## Computed elastic constant C11, maximum zone-centre phonon frequency without LO shift and Young's modulus of crystals that contain barium

For 7 crystals that contain barium we calculated the elastic constant C11, maximum zone-centre phonon frequency without LO shift and Young's modulus with r2SCAN in VASP 6.6.1, and the table collects the results.

```
crystal           C11 (GPa)  max. phonon at Γ, no LO shift (cm⁻¹)  Young's modulus (GPa)
BaAlGa (P-6m2)         87.3                                 265.1                     69
BaGeF6 (R-3m)         107.9                                 626.8                     74
BaSiF6 (R-3m)         115.4                                 725.8                     77
BaSi2 (P4_132)         94.8                                 351.3                     95
BaAlSi (P-6m2)        122.3                                 416.6                     96
Ba2TiPbO6 (P4mm)      267.5                                 719.3                    194
BaB6 (Pm-3m)          395.0                                1111.3                    318
```

Of all the crystals here, BaB6 has the highest Young's modulus, at 318 GPa, and BaAlGa has the lowest, at 69 GPa. As a rough pattern, crystals with a higher Young's modulus also tend to have a higher elastic constant C11, though not every pair follows it. BaSi2 and BaGeF6 go against the trend. BaSi2 has the higher Young's modulus of the two (95 GPa versus 74 GPa), but its elastic constant C11 of 94.8 GPa is lower than the 107.9 GPa we get for BaGeF6.